Calculations with SIESTA at the vdW-DF-cx level furnish the band gap and effective hole mass of the 11 crystals of four elements collected in the following table. The crystal structures had previously been relaxed with PBEsol.

```
crystal             band gap (eV)  hole mass (mₑ)
YSc4InN6 (Cm)                 0.5           0.474
CdPbSeS (R3m)                 0.6           0.467
Cs2GePbI6 (Fm-3m)             0.7           0.066
Sr2GaSbO6 (P4/mbm)            0.7           1.352
Sc2Al2InN5 (R3m)              1.2           0.751
RbMnCuS2 (I-4m2)              1.3           1.151
TiGe2SnO6 (P4/mmm)            1.5           1.387
TiSnPb2O6 (P4mm)              1.7           0.677
Si2GeSnO8 (Pm)                2.1           1.419
Li2ZrWO6 (R3)                 3.1           2.250
Li2TaNbO6 (R3)                3.4           1.978
```

The extremes of effective hole mass are found in Li2ZrWO6 (2.250 mₑ) and Cs2GePbI6 (0.066 mₑ). In most cases, the crystal with the larger band gap of a given pair is also the one with the larger effective hole mass. Compare TiSnPb2O6 with Sr2GaSbO6: the band gap is larger for TiSnPb2O6 (1.7 eV, against 0.7 eV), whereas the effective hole mass is smaller (0.677 mₑ, against 1.352 mₑ). The 3 crystals that contain lead have a mean effective hole mass of 0.403 mₑ, the remainder one of 1.345 mₑ.